### Crystals with the Heusler structure that contain molybdenum: lattice parameter a, transverse speed of sound and shear modulus

Below are lattice parameter a, transverse speed of sound and shear modulus of 11 crystals with the Heusler structure that contain molybdenum. The values come from MACE-MPA-0 calculations run in MACE 0.3.16.

```
crystal,a (Å),transverse speed of sound (km/s),shear modulus (GPa)
ZrNbMo2,6.591,1.69,24.99
TaNbMo2,6.470,2.57,75.19
TiNbMo2,6.423,2.09,36.36
TiTaMo2,6.417,2.04,44.02
NbWMo2,6.402,3.21,122.48
Ta2CoMo,6.288,2.57,90.98
AlRu2Mo,6.114,2.77,72.44
AlOs2Mo,6.104,2.47,89.57
MnMo2Si,5.986,2.26,43.58
V2FeMo,5.962,3.35,89.40
AlFe2Mo,5.861,3.38,88.69
```

Lattice parameter a ranges from 5.861 Å for AlFe2Mo to 6.591 Å for ZrNbMo2. As a rule, the lattice parameter a is smaller in crystals whose transverse speed of sound is higher. The tendency does not hold for NbWMo2 and MnMo2Si. Despite a higher transverse speed of sound (3.21 km/s against 2.26 km/s), NbWMo2 has a larger lattice parameter a, 6.402 Å against 5.986 Å. A further case runs against the trend. TiTaMo2 has a transverse speed of sound of 2.04 km/s and a lattice parameter a of 6.417 Å, while TaNbMo2 has 2.57 km/s and 6.470 Å, so TaNbMo2 has the higher transverse speed of sound of the two, yet its lattice parameter a is larger. Averaged over the 4 crystals that contain niobium, lattice parameter a is 6.471 Å. Over the remaining crystals it is 6.105 Å.